Below are 9 crystals that contain cadmium. Their volume per atom, band gap and density come from calculations with LDA in SIESTA 5.4.2. The mean atomic mass is fixed by the formula. The calculations do not change it.

```
crystal           volume per atom (Å³)  band gap (eV)  mean atomic mass (u)  density (g/cm³)
CdS (P3m1)                       23.66           1.15                  72.2              5.1
ZnCdSeS (P3m1)                   23.02           0.69                  72.2              5.2
MgCdF4 (P4/mmm)                  11.17           3.83                  35.5              5.3
Cd2TeS (P3m1)                    28.37           0.00                  96.1              5.6
CdZnS2 (R-3m)                    17.32           0.00                  60.5              5.8
CdSn2O3 (P4/nmm)                 18.05           0.00                  66.3              6.1
CdTiO3 (Pmc2_1)                  10.65           2.24                  41.7              6.5
CdHg4S5 (I-4m2)                  24.69           0.00                 107.5              7.2
CdPbTe2 (Cm)                     29.52           0.00                 143.7              8.1
```

Of all the crystals, CdPbTe2 has the largest volume per atom (29.52 Å³). CdTiO3 has the smallest volume per atom (10.65 Å³). Crystals with a higher mean atomic mass mostly have a larger volume per atom as well. This is a trend, not a strict rule. CdTiO3 does not fit the trend when compared with MgCdF4. It has the higher mean atomic mass of the two (41.7 u and 35.5 u). However, its volume per atom is smaller (10.65 Å³ and 11.17 Å³).